The table below lists the mean nearest-neighbour distance and surface energy of 17 films with (100) faces that contain oxygen, all of which I calculated with MACE-MPA-0 in MACE.

```
crystal        crystal structure    film  mean nearest-neighbour distance (Å)  surface energy (J/m²)
TiVO4(100)                  Cmmm  12.9 Å                                1.870                  0.239
PbSbBrO2(100)               I4mm   3.9 Å                                2.322                  0.257
GaInO3(100)                 C2/m  19.0 Å                                1.927                  0.405
Ga2O3(100)                  C2/m  11.9 Å                                1.885                  0.441
Al2O3(100)                  C2/m  22.9 Å                                1.802                  0.635
SiO2(100)               P4_32_12   5.0 Å                                1.639                  0.662
Ca4SbPO(100)                I4mm   6.8 Å                                2.551                  0.767
VO2(100)                  rutile   9.2 Å                                1.863                  0.782
YNbO4(100)                  P2_1   5.2 Å                                2.015                  0.805
TiRuO4(100)              P-42_1m   9.3 Å                                1.897                  0.917
ZrO2(100)                 Pca2_1   7.9 Å                                2.013                  0.919
MgO(100)                P4_2/mnm  13.9 Å                                1.938                  0.956
HfO2(100)               I4_1/amd   7.9 Å                                2.002                  0.959
LaTiO3(100)                 Pnma   8.4 Å                                2.050                  0.997
ScHfTaO6(100)             P4_2nm   9.6 Å                                1.973                  1.057
PtIrO4(100)              P-42_1m   4.6 Å                                1.937                  1.287
NbAlO4(100)                 C2/m  17.4 Å                                1.883                  1.434
```

I could not find any clear relation between the surface energy and the mean nearest-neighbour distance in this table. At the top of the range for mean nearest-neighbour distance is Ca4SbPO(100) with 2.551 Å, and at the bottom is SiO2(100) with 1.639 Å.